For 9 films that contain niobium I computed the surface energy, work function, mean nearest-neighbour distance and density of states near the Fermi level with PBEsol in Quantum ESPRESSO. The table gives the results.

```
crystal	crystal structure	film	surface energy (J/m²)	work function (eV)	mean nearest-neighbour distance (Å)	DOS within 0.2 eV of the Fermi level (states/eV per atom)
NbO(110)	Pm-3m	3.9 Å	2.929	3.2	1.99	0.821
TiNbC(11-20)	P3m1	4.6 Å	2.978	3.5	2.04	0.679
Nb3CN2(010)	Amm2	18.3 Å	3.399	4.2	2.07	0.445
Ta2NbCN2(010)	Amm2	18.3 Å	3.584	4.5	2.07	0.381
Nb3B2(100)	P4/mbm	6.2 Å	3.472	4.0	2.12	0.835
TiNb3Al2Ru6(10-10)	P-3m1	3.8 Å	2.941	4.3	2.46	0.898
TaNbAsP(100)	Imm2	8.4 Å	2.715	4.8	2.48	0.613
Nb2WMo(010)	Cmmm	6.8 Å	2.941	4.8	2.72	1.071
NbW(010)	Cmme	6.8 Å	3.071	4.8	2.73	1.001
```

In general, where the work function is larger, the mean nearest-neighbour distance tends to be larger too. One exception is Ta2NbCN2(010): its work function is larger than that of Nb3B2(100) (4.5 eV against 4.0 eV), yet its mean nearest-neighbour distance is smaller (2.07 Å against 2.12 Å).